For 15 crystals that contain nitrogen the calculated volume per atom and density are given below. The calculations used PBE and were run in VASP. The mean atomic masses were worked out from the formulas alone. As is usual for PBE, the volumes are probably slightly larger than measured, and the densities slightly lower.

| crystal | structure | volume per atom (Å³) | mean atomic mass (u) | density (g/cm³) |
|---|---|---|---|---|
| BiN | rock salt | 17.0 | 111.5 | 10.87 |
| La3N2 | P4/mmm | 27.8 | 88.9 | 5.31 |
| TaW2N4 | P-3m1 | 13.1 | 86.4 | 10.96 |
| GdN | WC type | 15.5 | 85.6 | 9.20 |
| La2LuN3 | P-3m1 | 16.9 | 82.5 | 8.11 |
| Nb2SiN | P6/mmm | 17.2 | 57.0 | 5.49 |
| Ga5N2 | P6/mmm | 19.1 | 53.8 | 4.67 |
| Li2Ge4N | P4/mmm | 16.3 | 45.5 | 4.62 |
| ZnSi3N | P-6m2 | 14.9 | 32.7 | 3.65 |
| Mg6ZrN | F-43m | 31.6 | 31.4 | 1.65 |
| GaAlN2 | P1 | 11.2 | 31.2 | 4.62 |
| ScAl3N4 | Pm | 11.6 | 22.7 | 3.27 |
| AlN | P4/nmm | 16.9 | 20.5 | 2.02 |
| Al7BN8 | P3m1 | 10.0 | 19.5 | 3.24 |
| SiB4N | P4/mmm | 13.6 | 14.2 | 1.74 |

Of all entries, TaW2N4 shows the highest density (10.96 g/cm³) and Mg6ZrN the lowest (1.65 g/cm³). On the whole, the mean atomic mass rises with the density: where the density is higher, the mean atomic mass is mostly higher too. Compare Al7BN8 and Mg6ZrN: density 3.24 g/cm³ and 1.65 g/cm³, mean atomic mass 19.5 u and 31.4 u. Here the crystal with the higher density has the lower mean atomic mass, against the trend. Although Mg6ZrN has heavier atoms than Al7BN8, its density is lower. This comes entirely from the volume per atom, which is 31.6 Å³ for Mg6ZrN and 10.0 Å³ for Al7BN8. Density is mean atomic mass divided by that volume, so the extra room more than offsets the extra mass. For the 4 entries that contain aluminium, the mean density is 3.29 g/cm³. The remaining entries give 6.02 g/cm³.